## Table of sheets that contain bismuth with electron affinity, ionisation energy and mean nearest-neighbour distance

Here are 12 sheets that contain bismuth with their electron affinity, ionisation energy and mean nearest-neighbour distance. These values come from LDA calculations run in CP2K.

| crystal | form | electron affinity (eV) | ionisation energy (eV) | mean nearest-neighbour distance (Å) |
|---|---|---|---|---|
| BiI3 | single layer | 4.13 | 6.590 | 3.0610 |
| YBiI6 | 2 layers | 3.73 | 6.563 | 2.9859 |
| Bi2Sb2Se3S3 | single layer | 5.23 | 5.757 | 2.7456 |
| BiSbSeS2 | single layer | 5.20 | 5.757 | 2.7332 |
| InBiSe3 | single layer | 5.29 | 5.734 | 2.7399 |
| Bi2Se3 | 3 layers | 5.29 | 5.611 | 2.8813 |
| Bi2TeSe2 | 2 layers | 4.98 | 5.602 | 2.9247 |
| Bi4Te3S3 | single layer | 5.21 | 5.594 | 2.8882 |
| Bi3SbTe4Se2 | single layer | 4.77 | 5.521 | 2.9155 |
| Bi3SbTe6 | single layer | 4.55 | 5.390 | 3.0338 |
| BiSbTe2Se | single layer | 4.60 | 5.297 | 2.9537 |
| Bi2Te3 | parallel, Te over Te | 4.58 | 5.287 | 3.0705 |

As a rough rule, crystals with a larger electron affinity here tend to have a smaller mean nearest-neighbour distance, though not in every case. Bi2Se3 and BiSbSeS2 go against the trend. The electron affinity is larger for Bi2Se3 (5.29 eV versus 5.20 eV), but the mean nearest-neighbour distance of Bi2Se3 (2.8813 Å) is larger than that of BiSbSeS2 (2.7332 Å). In this set, Bi2Te3 has the largest mean nearest-neighbour distance, 3.0705 Å, and BiSbSeS2 the smallest, 2.7332 Å.